For this sheet I ran PBE calculations in SIESTA on 6 crystals that contain lithium. The table gives the resulting Drude plasma energy and product of resistivity and mean free path. I took the crystal structures from earlier relaxations with PBEsol. I did not calculate the mean atomic mass. It is fixed by the chemical formula alone.

| crystal | structure | mean atomic mass (u) | Drude plasma energy (eV) | resistivity × mean free path (×10⁻¹⁶ Ω m²) |
|---|---|---|---|---|
| LiZn | Fd-3m | 36.16 | 8.014 | 8.3 |
| Li3Ga2 | R-3m | 32.05 | 5.719 | 15.3 |
| CaLi3 | Cu3Au type | 15.22 | 5.654 | 10.3 |
| CaLi | CsCl type | 23.51 | 5.530 | 11.0 |
| SrLi | CsCl type | 47.28 | 4.944 | 12.4 |
| Ca3Li | Cu3Au type | 31.79 | 3.607 | 15.5 |

Among these crystals, the Drude plasma energy of LiZn is highest, at 8.014 eV, while that of Ca3Li is lowest, at 3.607 eV. The product of resistivity and mean free path and the Drude plasma energy tend to move in opposite directions: where the product of resistivity and mean free path is larger, the Drude plasma energy is mostly lower. One counterexample is Li3Ga2 compared with CaLi. Its product of resistivity and mean free path is larger (15.3 ×10⁻¹⁶ Ω m² versus 11.0 ×10⁻¹⁶ Ω m²), while its Drude plasma energy is higher (5.719 eV versus 5.530 eV). Although Li3Ga2 and Ca3Li have nearly equal products of resistivity and mean free path, 15.3 ×10⁻¹⁶ Ω m² and 15.5 ×10⁻¹⁶ Ω m², their Drude plasma energies of 5.719 eV and 3.607 eV are clearly different.